# Calculated surface energy, density of states near the Fermi level and work function of films with (100) faces

For 11 films with (100) faces, the surface energy, density of states near the Fermi level and work function were calculated with PBE using the unnamed code, and the values are given below.

```
crystal,crystal structure,film,surface energy (J/m²),DOS within 0.2 eV of the Fermi level (states/eV per atom),work function (eV)
Ni3Te2(100),P2_1/m,12.2 Å,0.23,1.0,4.33
Ag3Pd(100),I4/mmm,8.2 Å,0.97,0.3,4.48
Al4Cu3(100),C2/m,13.1 Å,1.02,0.3,4.29
Si3GeC2(100),I-4m2,6.6 Å,1.18,0.2,4.40
LaNi2SiSn(100),I4mm,6.4 Å,1.21,0.8,3.60
Al2Pt(100),I4/mcm,15.2 Å,1.37,0.4,4.12
TaWSi2Ge2(100),C2/m,8.2 Å,1.66,0.7,4.32
Rh5Ir(100),C2/m,13.3 Å,2.04,1.4,5.09
Pt3W(100),I4/mmm,7.8 Å,2.22,0.6,5.37
TiW2(100),C2/m,7.8 Å,2.90,1.2,3.68
Mn2AlB2(100),Cmmm,7.2 Å,3.13,0.6,4.48
```

Of all entries, Pt3W(100) has the largest work function, at 5.37 eV, while LaNi2SiSn(100) has the smallest, at 3.60 eV. The work function does not follow the surface energy in any clear way here.